Poisson's ratio, minimum optical phonon frequency and elastic constant C11, calculated for crystals that contain sodium

Calculated values of Poisson's ratio, minimum optical phonon frequency and elastic constant C11 are given for 10 crystals that contain sodium. The calculations used PBEsol in VASP.

| crystal | structure | Poisson's ratio | min. optical phonon at Γ (cm⁻¹) | C11 (GPa) |
|---|---|---|---|---|
| Na3AsS4 | P-43m | 0.34 | -27.17 | 19.9 |
| NaScCdHg | P4mm | 0.29 | 72.21 | 52.3 |
| NaTi2BiO6 | Fm-3m | 0.29 | -245.55 | 342.9 |
| NaLiCu2Se2 | P4mm | 0.28 | 64.85 | 103.2 |
| NaMgP | P4/nmm | 0.25 | 88.00 | 88.3 |
| NaSbS2 | R-3m | 0.25 | 80.58 | 97.5 |
| NaSn | P4/mmm | 0.25 | 113.43 | 70.1 |
| KNa2Bi | Heusler | 0.23 | 81.39 | 28.6 |
| NaLi2Pb | Heusler | 0.22 | 132.80 | 35.8 |
| NaCaP | P-62m | 0.21 | 130.68 | 85.2 |

Where the Poisson's ratio is higher, the minimum optical phonon frequency is mostly lower. NaSn and KNa2Bi run against this: NaSn has the higher Poisson's ratio (0.25 against 0.23), yet its minimum optical phonon frequency is higher, 113.43 cm⁻¹ against 81.39 cm⁻¹. Values of minimum optical phonon frequency range from -245.55 cm⁻¹ for NaTi2BiO6 to 132.80 cm⁻¹ for NaLi2Pb. In the table of phonon frequencies, a negative value stands for an imaginary frequency. Any such value means the structure is unstable as given. Such calculations cannot confirm that all of these crystals can be made. Some have so far existed only on paper.